Crystals of space group P-6m2: minimum direct gap and mean nearest-neighbour distance

Here are 10 crystals of space group P-6m2, each with its minimum direct gap and mean nearest-neighbour distance as calculated by PBEsol. The calculations were run in Quantum ESPRESSO 7.5.

```
crystal     minimum direct gap (eV)  mean nearest-neighbour distance (Å)
CsSr2AsI2                       0.6                                3.342
RbSr2AsI2                       0.8                                3.316
KSr2AsI2                        1.0                                3.276
Sr3Te2Se                        2.3                                3.229
CsSr2AsCl2                      0.5                                3.168
BaLiAs                          0.5                                2.872
Mg3SeS2                         2.1                                2.625
Ba2Li2CS                        0.6                                2.587
ScZn2S3F                        1.6                                2.386
Y5AlN6                          1.1                                2.205
```

- There is no evident pattern connecting the minimum direct gap with the mean nearest-neighbour distance among these crystals.
- Along KSr2AsI2 1.0 eV, RbSr2AsI2 0.8 eV, CsSr2AsI2 0.6 eV, which differ only in one element taken from successive rows of the same group, the minimum direct gap decreases throughout.
- Of the crystals in the table, 5 contain arsenic. Their mean minimum direct gap is 0.7 eV, against 1.5 eV for the others.